# The electron affinity and band gap of films with (11-20) faces

For 9 films with (11-20) faces, the electron affinity and band gap were calculated with HSE06@PBE, using GPAW, and are collected in the table below. The structures used here come from an earlier relaxation with PBEsol.

| crystal | crystal structure | film | electron affinity (eV) | band gap (eV) |
|---|---|---|---|---|
| LiTaO3(11-20) | R3c | 10.3 Å | 2.70 | 5.3 |
| KBrF6(11-20) | R-3 | 11.3 Å | 4.36 | 5.0 |
| GaBiO3(11-20) | R3c | 11.0 Å | 3.75 | 3.6 |
| Y2SO2(11-20) | P-3m1 | 5.6 Å | 1.73 | 3.3 |
| AlP(11-20) | wurtzite | 3.9 Å | 3.46 | 3.0 |
| Cd2PI(11-20) | R3m | 6.5 Å | 3.52 | 2.4 |
| InAlN2(11-20) | P3m1 | 9.9 Å | 4.00 | 2.1 |
| GaAlAs2(11-20) | P3m1 | 16.0 Å | 3.75 | 1.7 |
| GaSb(11-20) | wurtzite | 8.6 Å | 3.64 | 1.4 |

In this table, the electron affinity and the band gap show no clear relation to each other. A mean band gap of 4.1 eV is found for the 3 crystals that contain oxygen, against 2.6 eV for the remaining ones. Of the crystals in the table, LiTaO3(11-20) has the largest band gap (5.3 eV) and GaSb(11-20) has the smallest band gap (1.4 eV).